The following table gathers calculated values of the electron affinity, surface energy and minimum direct gap for 9 films that contain copper. All of them come from PBEsol calculations carried out in VASP.

| crystal | crystal structure | film | electron affinity (eV) | surface energy (J/m²) | minimum direct gap (eV) |
|---|---|---|---|---|---|
| Ga2CuAgO4(11-20) | P-6m2 | 7.5 Å | 4.33 | 1.1 | 0.4 |
| YCuO2(11-20) | R-3m | 7.0 Å | 1.89 | 1.0 | 2.3 |
| Cu2O(111) | Pn-3m | 4.9 Å | 4.45 | 0.9 | 0.8 |
| AlGaCu2O4(10-10) | P-3m1 | 10.1 Å | 4.07 | 0.9 | 1.5 |
| LuCuIN(11-20) | P3m1 | 5.6 Å | 2.81 | 0.8 | 1.2 |
| TiCu4S4(001) | I-42m | 5.2 Å | 4.27 | 0.5 | 1.1 |
| AlCuTe2(11-20) | P3m1 | 6.4 Å | 4.92 | 0.3 | 0.4 |
| TaCuS3(001) | Pnma | 11.7 Å | 5.17 | 0.2 | 0.3 |
| CuI(110) | zinc blende | 14.7 Å | 3.22 | 0.2 | 1.5 |

The minimum direct gap and the electron affinity broadly run against each other: where the minimum direct gap is larger, the electron affinity is usually smaller. The tendency breaks down for AlGaCu2O4(10-10) and LuCuIN(11-20): AlGaCu2O4(10-10) has the larger minimum direct gap of the two (1.5 eV against 1.2 eV), yet its electron affinity (4.07 eV) is larger than that of LuCuIN(11-20) (2.81 eV). The minimum direct gap is largest for YCuO2(11-20) (2.3 eV) and smallest for TaCuS3(001) (0.3 eV).